### Mean nearest-neighbour distance, effective electron mass and formation energy in a set of crystals that contain selenium

Here we have calculated the mean nearest-neighbour distance, effective electron mass and formation energy for 14 crystals that contain selenium, using PBE as the method and VASP as the program, and collected the results in a table.

| crystal | mean nearest-neighbour distance (Å) | electron mass (mₑ) | formation energy (eV/atom) |
|---|---|---|---|
| BiSbTe2Se (Cm) | 2.983 | 0.112 | -0.221 |
| RbKSeBr6 (P4/nmm) | 2.866 | 0.413 | -1.005 |
| Hg2Pb2Te3Se (Cm) | 2.847 | 0.103 | -0.263 |
| Sc2BiSbTe4Se2 (Pm) | 2.833 | 0.401 | -0.744 |
| Zr3HfSe8 (P-4m2) | 2.692 | 0.523 | -1.068 |
| GaBiSb2Se6 (P1) | 2.543 | 0.544 | -0.301 |
| MgZn2HgSe4 (Pmm2) | 2.534 | 0.081 | -0.700 |
| Zn5Te2SeS2 (Imm2) | 2.492 | 0.102 | -0.607 |
| Zn5Cd2SeS6 (R3m) | 2.397 | 0.134 | -0.710 |
| Zn4CdSeS4 (R3m) | 2.395 | 0.132 | -0.720 |
| Zn5Se2S3 (R3m) | 2.381 | 0.137 | -0.752 |
| Na2SeO4 (Fddd) | 1.875 | 0.546 | -1.367 |
| Ca4Se3SO12 (Pm) | 1.826 | 1.545 | -1.945 |
| NaH6SeO6F (R3) | 1.192 | 0.901 | -1.085 |

Reading down the column, we find that the formation energy is highest for BiSbTe2Se, at -0.221 eV/atom, and lowest for Ca4Se3SO12, at -1.945 eV/atom. As a rule of thumb for this table, a larger effective electron mass mostly comes with a lower formation energy, even if not every pair of crystals follows it. The comparison of GaBiSb2Se6 with Zn4CdSeS4 goes against the trend. Although GaBiSb2Se6 has the larger effective electron mass of the two, 0.544 mₑ rather than 0.132 mₑ, its formation energy is higher: -0.301 eV/atom against -0.720 eV/atom. If we separate the crystals that contain oxygen from the others, we find a mean formation energy of -1.466 eV/atom for these 3 and -0.645 eV/atom for the remaining ones. The effective electron mass of GaBiSb2Se6 (0.544 mₑ) is almost equal to that of Na2SeO4 (0.546 mₑ), and yet their values of formation energy are clearly apart: -0.301 eV/atom for GaBiSb2Se6 and -1.367 eV/atom for Na2SeO4.